Listed below are the density, density of states near the Fermi level, Fermi velocity and volume per atom of 11 crystals of two elements, each of them calculated at the PBE level with SIESTA 5.4.2.

| crystal | density (g/cm³) | DOS within 0.2 eV of the Fermi level (states/eV per atom) | mean Fermi velocity (×10⁵ m/s) | volume per atom (Å³) |
|---|---|---|---|---|
| Cu2Au (I4/mmm) | 12.783 | 0.3 | 10.42 | 14.0 |
| TaC (P6_3/mmc) | 12.163 | 0.4 | 5.98 | 13.2 |
| PtGe (NiAs type) | 12.463 | 0.5 | 7.06 | 17.8 |
| ZrH (P4_2/mmc) | 5.835 | 0.5 | 3.12 | 13.1 |
| Zr2Ag (I4/mmm) | 7.521 | 0.6 | 4.11 | 21.4 |
| TaCo (CsCl type) | 13.607 | 0.7 | 2.94 | 14.6 |
| LuBr2 (fluorite) | 6.762 | 0.9 | 3.71 | 27.4 |
| TaGe (I4_1md) | 11.533 | 0.9 | 2.28 | 18.3 |
| NiN (zinc blende) | 5.970 | 0.9 | 4.75 | 10.1 |
| InCo (R-3m) | 8.878 | 1.0 | 2.83 | 16.2 |
| SrLa (WC type) | 4.324 | 1.6 | 2.31 | 43.5 |

Of all the crystals listed, SrLa shows the highest density of states near the Fermi level (1.6 states/eV per atom), while the lowest density of states near the Fermi level belongs to Cu2Au (0.3 states/eV per atom). Broadly speaking, the Fermi velocity falls as the density of states near the Fermi level rises in this set, so that crystals with a higher density of states near the Fermi level mostly show a lower Fermi velocity.

An exception can be seen in NiN compared with ZrH, since NiN has a higher density of states near the Fermi level (0.9 states/eV per atom as opposed to 0.5 states/eV per atom) but a higher Fermi velocity (4.75 ×10⁵ m/s as opposed to 3.12 ×10⁵ m/s). Likewise, LuBr2 has a higher density of states near the Fermi level than TaCo, with 0.9 states/eV per atom as opposed to 0.7 states/eV per atom, but its Fermi velocity is higher: 3.71 ×10⁵ m/s for LuBr2 and 2.94 ×10⁵ m/s for TaCo.